Comparison of crystals of space group Cmmm by density, lattice parameter c and density of states near the Fermi level

The table lists density, lattice parameter c and density of states near the Fermi level for 6 crystals of space group Cmmm, calculated with PBE+D3(BJ) in the unnamed code.

```
crystal	density (g/cm³)	c (Å)	DOS within 0.2 eV of the Fermi level (states/eV per atom)
AuBiH4	8.99	3.17	0.24
Ga2CdBi2	8.51	3.08	0.51
Ga2CdPb2	8.63	3.07	0.50
CuBiH4	6.96	3.04	0.21
Ga2CdSb2	6.91	2.95	0.50
Ga2CdAs2	6.52	2.71	0.39
```

Of all entries, AuBiH4 has the highest density, 8.99 g/cm³, and Ga2CdAs2 the lowest, 6.52 g/cm³. A larger lattice parameter c mostly goes with a higher density. Not every pair follows the rule. The lattice parameter c of Ga2CdBi2 is larger than that of Ga2CdPb2, 3.08 Å against 3.07 Å, yet its density, 8.51 g/cm³, is lower than that of Ga2CdPb2, 8.63 g/cm³.